The following table collects calculated mean nearest-neighbour distance, density and formation energy for 15 crystals of space group P3m1. We obtain them with MACE-MPA-0 in MACE 0.3.16.

| crystal | mean nearest-neighbour distance (Å) | density (g/cm³) | formation energy (eV/atom) |
|---|---|---|---|
| HfTiSn2O8 | 1.884 | 2.84 | -2.38 |
| Ti3SnO8 | 1.825 | 2.07 | -2.73 |
| SiGe7 | 2.451 | 4.83 | 0.01 |
| Cr2WMoN4 | 2.097 | 9.83 | -0.38 |
| Y3ScO6 | 2.235 | 5.11 | -3.60 |
| NbCrWN3 | 2.110 | 10.38 | -0.56 |
| Ti4W3MoC4N4 | 2.162 | 9.67 | -0.62 |
| GaAlN2 | 1.922 | 4.62 | -0.99 |
| NbSiSnC | 2.207 | 6.13 | 0.41 |
| MgZn4Cd3O8 | 2.030 | 5.57 | -1.52 |
| Al2SbP3 | 2.413 | 3.17 | -0.27 |
| RhRu | 2.652 | 12.15 | 0.01 |
| ZrHfRuPb3O9 | 2.137 | 8.86 | -2.13 |
| HfTaNbC3 | 2.252 | 11.62 | -0.77 |
| TiAl3Cu | 2.565 | 3.89 | -0.14 |

- The mean nearest-neighbour distance ranges from 1.825 Å for Ti3SnO8 to 2.652 Å for RhRu.
- When we move to crystals whose mean nearest-neighbour distance is larger, the formation energy mostly becomes higher too.
- Compare Y3ScO6 with Cr2WMoN4: the mean nearest-neighbour distance is 2.235 Å for Y3ScO6 and 2.097 Å for Cr2WMoN4, while the formation energy is -3.60 eV/atom and -0.38 eV/atom. So the crystal with the larger mean nearest-neighbour distance here has the lower formation energy.
- Compare Y3ScO6 and HfTaNbC3: the mean nearest-neighbour distance is 2.235 Å and 2.252 Å, nearly equal, while the formation energy is -3.60 eV/atom and -0.77 eV/atom.